Listed here are the work function and density of states near the Fermi level of 15 films with (100) faces, as obtained from RPBE calculations run in GPAW. The calculations used structures that had first been relaxed with PBE.

```
crystal           crystal structure                     film  work function (eV)  DOS within 0.2 eV of the Fermi level (states/eV per atom)
Si2Ge3Sn6Pb(100)                 C2                   13.3 Å               4.279                                                       0.20
In2BiSb(100)                      –  10 Å, Sb at the surface               3.931                                                       0.34
V2SO3(100)                        –    9 Å, S at the surface               5.816                                                       0.36
VO2(100)                          –    9 Å, O at the surface               5.760                                                       0.40
NiPtSi2(100)                 Pmn2_1                    7.0 Å               4.704                                                       0.44
HfSi(100)                 NiAs type                    9.4 Å               4.195                                                       0.49
TiSi(100)                      Pnma                   16.3 Å               2.828                                                       0.51
NiIrSi2(100)                 Pmn2_1                    7.0 Å               4.746                                                       0.51
TiTaSi3Ge(100)                   C2                    6.4 Å               4.165                                                       0.53
WMoSi4(100)                       –   8 Å, Si at the surface               4.414                                                       0.54
HfSiTe(100)                  P4/nmm                    9.1 Å               3.993                                                       0.55
WMoSi2Ge2(100)                    –   8 Å, Ge at the surface               4.310                                                       0.58
WMoSi2As2(100)                    –   8 Å, As at the surface               4.658                                                       0.75
TiGe2(100)                     Fddd                    6.3 Å               3.896                                                       0.88
Co2Cu(100)                     C2/m                    9.0 Å               4.327                                                       0.94
```

The density of states near the Fermi level does not follow the work function in any clear way here. WMoSi2Ge2(100) and Co2Cu(100) have nearly the same work function (4.310 eV and 4.327 eV) but clearly different density of states near the Fermi level (0.58 states/eV per atom and 0.94 states/eV per atom).